For this sheet I ran MS2 calculations in GPAW 26.7.0 on 8 crystals that contain sulfur. The table gives the resulting effective hole masses. The geometries come from a prior relaxation with rev-vdW-DF2. The column of mean atomic mass needs no calculation, since the formula determines it.

| crystal | structure | mean atomic mass (u) | hole mass (mₑ) |
|---|---|---|---|
| ZnSnSeS | R3m | 73.78 | 0.42 |
| Ge4TeSeS2 | Pm | 70.15 | 0.62 |
| GeSnSeS | Pm | 75.59 | 0.35 |
| Ge2Sn2TeSe2S | Pm | 87.54 | 0.51 |
| WMo3Te4S4 | Pm | 92.53 | 1.26 |
| ScGe2SbS5 | P3m1 | 52.48 | 0.95 |
| GeSnS2 | Pmc2_1 | 63.86 | 0.54 |
| Ge4TeSe2S | Pm | 76.02 | 0.32 |

No clear tendency links the effective hole mass to the mean atomic mass among these crystals. The mean effective hole mass is 0.44 mₑ among the 5 crystals that contain selenium and 0.92 mₑ among the others.

A calculation of this type does not tell me whether a crystal can be made, and some of those listed exist only on paper.